# Crystals that contain zirconium compared by refractive index and elastic constant C33

The table lists 6 crystals that contain zirconium with their refractive index and elastic constant C33. We calculate all values with r2SCAN in the unnamed plane-wave code.

```
crystal          long-wavelength refractive index  C33 (GPa)
ZrO2 (P4_2/mnm)                               2.2        468
ZrZnN2 (P3m1)                                 2.8        362
ZrGeO4 (I4_1/a)                               2.1        321
ZrO2 (P4_2/nmc)                               2.3        301
ZrHfO4 (I-4m2)                                2.0        232
ZrO2 (I4_1/amd)                               2.0        226
```

The table shows a trend. The elastic constant C33 is usually higher in crystals whose refractive index is higher. An exception is ZrZnN2 against ZrO2 (P4_2/mnm). Its refractive index is higher (2.8 against 2.2), yet its elastic constant C33 is lower (362 GPa against 468 GPa).